## Mean nearest-neighbour distance, layer spacing and density of states near the Fermi level of sheets that contain platinum

Here are 10 sheets that contain platinum with their mean nearest-neighbour distance, layer spacing and density of states near the Fermi level. Every value comes from a PBE+D3(BJ) calculation in VASP.

```
crystal,form,mean nearest-neighbour distance (Å),layer spacing (Å),DOS within 0.2 eV of the Fermi level (states/eV per atom)
PtTe2,"parallel, Te over a deeper Te",2.691,5.19,0.3
PtPI,4 layers,2.549,5.31,0.4
PtBrCl,"parallel, Br over Cl",2.560,6.11,2.0
TiPtTe3S,2 layers,2.546,6.15,0.2
PdPtAsI,2 layers,2.557,6.16,0.4
NiPtSe2,"turned 180°, Se over Se",2.376,6.31,0.5
PtTe,2 layers,2.609,6.56,0.5
Pt2TeSe2S,3 layers,2.531,9.65,0.2
Pt2TeSe3,2 layers,2.566,9.78,0.3
Pt2Te2SeS,3 layers,2.576,9.78,0.3
```

The largest mean nearest-neighbour distance belongs to PtTe2, at 2.691 Å, and the smallest mean nearest-neighbour distance to NiPtSe2, at 2.376 Å. In this table, density of states near the Fermi level and mean nearest-neighbour distance show no clear relation.